The band gap and mean nearest-neighbour distance given here for 17 crystals of space group P-6m2 that contain chlorine are results of PBE calculations carried out with VASP.

| crystal | band gap (eV) | mean nearest-neighbour distance (Å) |
|---|---|---|
| Cs2Ca2Br3Cl3 | 4.40 | 3.0247 |
| K3ICl2 | 3.39 | 3.2926 |
| YBe2N2Cl | 1.12 | 2.0123 |
| CsBa2AsCl2 | 1.05 | 3.3821 |
| LuBe2N2Cl | 0.98 | 1.9928 |
| Be2GaN2Cl | 0.84 | 1.9153 |
| Mn2AsCl | 0.61 | 2.6197 |
| Mn2SbCl | 0.48 | 2.7751 |
| Mn2PCl | 0.44 | 2.5123 |
| CaCdPCl | 0.33 | 2.6759 |
| Mn2BiCl | 0.22 | 2.8451 |
| Hf2NCl | 0.00 | 2.4223 |
| LiInAsCl | 0.00 | 2.6174 |
| Ti2NCl | 0.00 | 2.2709 |
| LiInBiCl | 0.00 | 2.9700 |
| Na4NCl | 0.00 | 2.5991 |
| K2NCl | 0.00 | 2.6486 |

No clear relation between the band gap and the mean nearest-neighbour distance is seen in this table. Along Mn2PCl 2.5123 Å, Mn2AsCl 2.6197 Å, Mn2SbCl 2.7751 Å, Mn2BiCl 2.8451 Å, where only one element changes down a group, the mean nearest-neighbour distance increases at every step.